This page collects calculated minimum direct gap, density and volume per atom for 14 crystals that contain zirconium. The calculations were carried out in Quantum ESPRESSO at the PBEsol level.

| crystal | minimum direct gap (eV) | density (g/cm³) | volume per atom (Å³) |
|---|---|---|---|
| ZrHfSe4 (P-4m2) | 0.269 | 7.003 | 23.14 |
| ZrS2 (I4_1/amd) | 0.537 | 3.747 | 22.95 |
| ZrSe2 (P2_1/c) | 0.536 | 6.089 | 22.65 |
| ZrSe2 (Pca2_1) | 0.720 | 6.150 | 22.43 |
| Zr3HfS8 (P-43m) | 0.858 | 4.919 | 19.93 |
| ZrHfS4 (P-4m2) | 0.764 | 5.544 | 19.86 |
| Zr2HfGeO8 (Pm) | 4.109 | 4.006 | 19.40 |
| ZrSiGeO6 (P2) | 4.699 | 2.912 | 18.25 |
| ZrPb4O6 (R-3c) | 1.572 | 9.451 | 16.23 |
| SrZr2PbO6 (Fm-3m) | 3.088 | 6.729 | 14.15 |
| CaZrO3 (P4mm) | 3.801 | 4.248 | 14.02 |
| CaZrTiPbO6 (Pm) | 2.948 | 6.003 | 13.34 |
| Zr2HfTiO8 (C2/m) | 2.513 | 6.180 | 12.02 |
| BaZrAl2O6 (I-42m) | 3.023 | 5.910 | 10.64 |

Minimum direct gap and volume per atom tend to run in opposite directions: where the minimum direct gap is larger, the volume per atom is mostly smaller. An exception is found for Zr2HfGeO8 and Zr2HfTiO8: the minimum direct gap of Zr2HfGeO8 is larger (4.109 eV against 2.513 eV), yet its volume per atom is larger (19.40 Å³ against 12.02 Å³). The 8 crystals that contain oxygen have a mean minimum direct gap of 3.219 eV, the others one of 0.614 eV. The minimum direct gap of ZrSiGeO6, 4.699 eV, is the largest value in the table. At the other end, 0.269 eV is obtained for ZrHfSe4.

Calculations of this kind do not show whether all of these crystals can be made. Some of them exist only on paper.